**Point defects in crystals that contain tin compared by outward shift of the neighbours, defect formation energy and maximum shift of a host atom**

The outward shift of the neighbours, defect formation energy and maximum shift of a host atom shown here were calculated for 10 point defects in crystals that contain tin with MACE 0.3.16 at the MACE-MPA-0 level.

```
crystal     crystal structure                                                defect  mean outward shift of neighbours (Å)  defect formation energy (eV)  max. shift of a host atom (Å)
Hf2Sn2SeS7                 Cm                   Sn-on-Hf antisite, cell of 24 atoms                                 0.029                           3.4                          0.094
ZrTiSn2S8                C2/m                          Sn vacancy, cell of 23 atoms                                −0.193                           2.4                          0.927
Ni3Sn2S2                 R-3m                    Sn-on-S antisite, cell of 28 atoms                                 0.081                           1.6                          0.268
Si2SnC3                  P3m1            Sn vacancy (site 2 of 2), cell of 35 atoms                                −0.008                           3.2                          0.171
SiGe2SnO8                  P1     Si-on-Ge antisite (site 1 of 2), cell of 36 atoms                                −0.135                          −3.4                          0.194
Si2Ge3Sn                 P3m1                          Sn vacancy, cell of 23 atoms                                −0.462                           1.1                          0.558
Si3Sn                     R3m  Si vacancy (next to 3 Si and 1 Sn), cell of 27 atoms                                −0.484                           1.4                          2.212
Si3Ge4Sn                   Cm                          Sn vacancy, cell of 31 atoms                                −0.389                           1.6                          0.552
Sn3Se2S                 P-3m1           Sn vacancy (next to 6 Se), cell of 23 atoms                                 0.085                           0.7                          0.086
SnSiO4               I4_1/amd                          Si vacancy, cell of 35 atoms                                −0.018                          13.5                          0.125
```

Crystals with larger maximum shifts of a host atom mostly have smaller outward shifts of the neighbours. The trend does not always hold. The Sn-on-S antisite in Ni3Sn2S2 has a larger maximum shift of a host atom than the Si vacancy in SnSiO4 (0.268 Å against 0.125 Å), yet its outward shift of the neighbours is larger: 0.081 Å compared with −0.018 Å. The 3 crystals that contain germanium have a mean outward shift of the neighbours of −0.329 Å, the others one of −0.073 Å. Each defect is neutral. Its energy assumes that atoms are exchanged with the pure elements.